This table covers 7 crystals that contain oxygen. Listed are band gaps, calculated at the PW91 level with VASP 6.6.1. Structural relaxation was done separately, with PBEsol, before these runs. Unlike the other columns, mean atomic mass follows from the formula alone.

| crystal | mean atomic mass (u) | band gap (eV) |
|---|---|---|
| HfSiO4 (Cmmm) | 45 | 1.84 |
| ZrNbO4 (P2_1) | 41 | 0.00 |
| BeO (wurtzite) | 13 | 7.68 |
| Si2SnO6 (C222) | 30 | 3.36 |
| NaNbO3 (R3c) | 33 | 2.72 |
| KGaSeO (Pmm2) | 51 | 0.00 |
| ZrTiPb2O6 (P4mm) | 65 | 2.37 |

In most pairs of crystals, the one with the higher mean atomic mass has the smaller band gap. An exception: ZrTiPb2O6 has a mean atomic mass of 65 u against 41 u for ZrNbO4, so the higher value, but a band gap of 2.37 eV against 0.00 eV, which is larger. Calculations with PW91 usually give band gaps below the measured ones.